For 17 crystals that contain bromine, band gaps were calculated with revPBE in FLEUR and are given in the table. The crystal structures had been relaxed with PBEsol beforehand. Unlike the other columns, the mean atomic mass followed directly from the formula.

| crystal | band gap (eV) | mean atomic mass (u) |
|---|---|---|
| Ag2BrCl (P4/mmm) | 0.692 | 82.77 |
| Ca6As3BrCl2 (P31m) | 1.912 | 51.34 |
| CsPbBr3 (cubic perovskite) | 1.620 | 115.96 |
| ScBr2 (fluorite) | 0.000 | 68.25 |
| Li2Br3 (R-3c) | 0.000 | 50.72 |
| SrCdAsBr (Pmm2) | 0.000 | 88.71 |
| K2BrCl (P4/mmm) | 4.791 | 48.39 |
| Bi7Br3 (C2/m) | 0.000 | 170.26 |
| K4Br3Cl (Im-3m) | 4.620 | 53.94 |
| Na6CdBr8 (Fm-3m) | 3.610 | 59.31 |
| KBr (CsCl type) | 4.423 | 59.50 |
| Cs2AgBiBr6 (Fm-3m) | 1.242 | 106.21 |
| TlSbPBr (R3m) | 0.000 | 109.25 |
| K4BrCl3 (Im-3m) | 5.129 | 42.83 |
| Ca2AsBr (P3m1) | 1.934 | 58.75 |
| TiBr2 (fluorite) | 0.991 | 69.22 |
| LiAg2BrCl2 (P3m1) | 1.898 | 62.25 |

In most pairs of crystals, the one with the larger band gap had the lower mean atomic mass. The comparison of CsPbBr3 with ScBr2 ran the other way. With 1.620 eV against 0.000 eV, CsPbBr3 had the larger band gap, yet its mean atomic mass of 115.96 u was higher than the 68.25 u of ScBr2. LiAg2BrCl2 and Li2Br3 were a further exception: LiAg2BrCl2 had the larger band gap (1.898 eV against 0.000 eV), yet its mean atomic mass was higher than that of Li2Br3 (62.25 u against 50.72 u). Averaged over the 4 crystals that contain potassium, the band gap was 4.741 eV. For the rest it was 1.069 eV.

Measured band gaps are usually larger than those calculated with revPBE.